Here we compare 11 crystals of three elements. We calculate their formation energy, band gap and effective hole mass with r2SCAN+D3(BJ), using GPAW.

| crystal | structure | formation energy (eV/atom) | band gap (eV) | hole mass (mₑ) |
|---|---|---|---|---|
| SnPbAs2 | R3m | -0.01 | 0.5 | 0.4 |
| HfTiS4 | P2/m | -1.73 | 0.5 | 0.6 |
| GaB3P4 | P-43m | -0.26 | 0.6 | 0.2 |
| CdPbTe2 | R3m | -0.28 | 0.7 | 0.4 |
| GaTlS2 | P-6m2 | -0.52 | 0.7 | 0.4 |
| HfPtS4 | P2/m | -1.12 | 1.0 | 0.7 |
| WMoTe4 | Cm | -0.22 | 1.0 | 1.3 |
| Mg2SO4 | P2/c | -1.64 | 1.0 | 0.5 |
| Hf3Se2S4 | P-1 | -1.79 | 1.1 | 0.7 |
| ZrHfS4 | C2/m | -1.90 | 1.2 | 0.8 |
| HfPt2S6 | P-31m | -0.89 | 1.2 | 0.7 |

On the whole, the crystals with the larger band gap also have the larger effective hole mass. CdPbTe2 and HfTiS4 break the tendency. The band gap is larger for CdPbTe2 (0.7 eV, against 0.5 eV), while the effective hole mass is smaller for CdPbTe2 (0.4 mₑ, against 0.6 mₑ). We find the largest effective hole mass for WMoTe4, at 1.3 mₑ, and the smallest effective hole mass for GaB3P4, at 0.2 mₑ.